## Calculated densities of states near the Fermi level of crystals of space group Cm

The data set covers 10 crystals of space group Cm. Their densities of states near the Fermi level are computed values, from LDA calculations run in GPAW. The calculations use structures previously relaxed with a different method, r2SCAN. The mean atomic mass is not a calculated result. It follows directly from the chemical formula.

| crystal | mean atomic mass (u) | DOS within 0.2 eV of the Fermi level (states/eV per atom) |
|---|---|---|
| Al2Ga2PN3 | 33.30 | 0.03 |
| ZnGaAgSe3 | 79.98 | 0.04 |
| Al2Ga2AsN3 | 38.79 | 0.08 |
| Si3GeSnC3 | 38.95 | 0.10 |
| Al2Ga2SbN3 | 44.65 | 0.17 |
| VW3MoC4N | 76.05 | 0.18 |
| BaNaP6 | 43.27 | 0.19 |
| Si3Pb5C2 | 114.43 | 0.38 |
| Ta2W3N5 | 98.35 | 0.43 |
| W3Mo2N5 | 81.35 | 0.53 |

On the whole, density of states near the Fermi level and mean atomic mass rise together: where the density of states near the Fermi level is higher, the mean atomic mass tends to be higher as well. The trend does not hold for BaNaP6 and ZnGaAgSe3. Although BaNaP6 has the higher density of states near the Fermi level of the two (0.19 states/eV per atom versus 0.04 states/eV per atom), its mean atomic mass of 43.27 u is lower than that of ZnGaAgSe3 (79.98 u). The series Al2Ga2PN3 0.03 states/eV per atom, Al2Ga2AsN3 0.08 states/eV per atom, Al2Ga2SbN3 0.17 states/eV per atom replaces one element by the next member of its group each time, and the density of states near the Fermi level increases throughout. Of the crystals listed, Al2Ga2PN3 has the lowest density of states near the Fermi level (0.03 states/eV per atom) and W3Mo2N5 the highest (0.53 states/eV per atom).

Not every crystal in this data set has necessarily been made. The calculations do not settle that question, and some entries are purely theoretical.